### Lattice parameter a, lattice parameter b and formation energy of crystals of space group Pnnm that contain boron

Below you'll find 9 crystals of space group Pnnm that contain boron with their lattice parameter a, lattice parameter b and formation energy. These are calculated values. The method was PBEsol, run in VASP 6.6.1. The mean atomic mass is simply taken from the composition.

| crystal | a (Å) | mean atomic mass (u) | b (Å) | formation energy (eV/atom) |
|---|---|---|---|---|
| Mg3B2O6 | 4.50 | 17.3 | 5.378 | -2.752 |
| CoB4 | 4.54 | 20.4 | 5.306 | -0.104 |
| MgSi2B2 | 5.62 | 20.4 | 7.109 | 0.151 |
| MgBe2B2O6 | 4.35 | 14.5 | 5.111 | -2.457 |
| Pt2B | 4.23 | 133.7 | 5.592 | -0.251 |
| MgB2C2 | 4.62 | 14.0 | 7.161 | -0.152 |
| CrB4 | 4.68 | 19.0 | 5.449 | -0.354 |
| MgGe2B2 | 5.91 | 38.2 | 7.237 | 0.299 |
| FeB4 | 4.47 | 19.8 | 5.264 | -0.225 |

The lattice parameter b of MgGe2B2 is the largest here, 7.237 Å. The lattice parameter b of MgBe2B2O6 is the smallest, 5.111 Å. Crystals with a larger lattice parameter b mostly have a larger lattice parameter a as well. It is a tendency, not a strict rule.

Pt2B and CoB4 go against this. Pt2B has the larger lattice parameter b, 5.592 Å against 5.306 Å. Yet its lattice parameter a is smaller, 4.23 Å against 4.54 Å. Similar lattice parameter b doesn't mean similar lattice parameter a here. MgB2C2 and MgGe2B2 have 7.161 Å and 7.237 Å for the first, and 4.62 Å and 5.91 Å for the second. The 5 crystals that contain magnesium have a mean lattice parameter b of 6.399 Å. The others average 5.403 Å.